Results for crystals that contain titanium: band gap, density and volume per atom

For 6 crystals that contain titanium, the band gap, density and volume per atom were computed with the unnamed code using r2SCAN+D3(BJ)-ATM. The values are collected in the table below.

| crystal | structure | band gap (eV) | density (g/cm³) | volume per atom (Å³) |
|---|---|---|---|---|
| TiSi | Pnma | 0.00 | 4.3 | 14.6 |
| TiSnO4 | I4_1md | 2.21 | 5.7 | 11.2 |
| Ba2TiSnO6 | Fm-3m | 3.44 | 6.7 | 13.3 |
| TiSe2 | I4_1/amd | 0.00 | 5.1 | 22.3 |
| TiMoSi4 | C2/m | 0.00 | 5.2 | 13.5 |
| TiVS4 | P-3m1 | 0.00 | 3.4 | 18.4 |

No crystal in the table exceeds TiSe2 in volume per atom (22.3 Å³), and none falls below TiSnO4 (11.2 Å³). A larger band gap generally goes along with a smaller volume per atom in this table. A comparison of Ba2TiSnO6 with TiSnO4 runs the other way. With 3.44 eV against 2.21 eV, the band gap of Ba2TiSnO6 is larger, while its volume per atom, 13.3 Å³ against 11.2 Å³, is larger.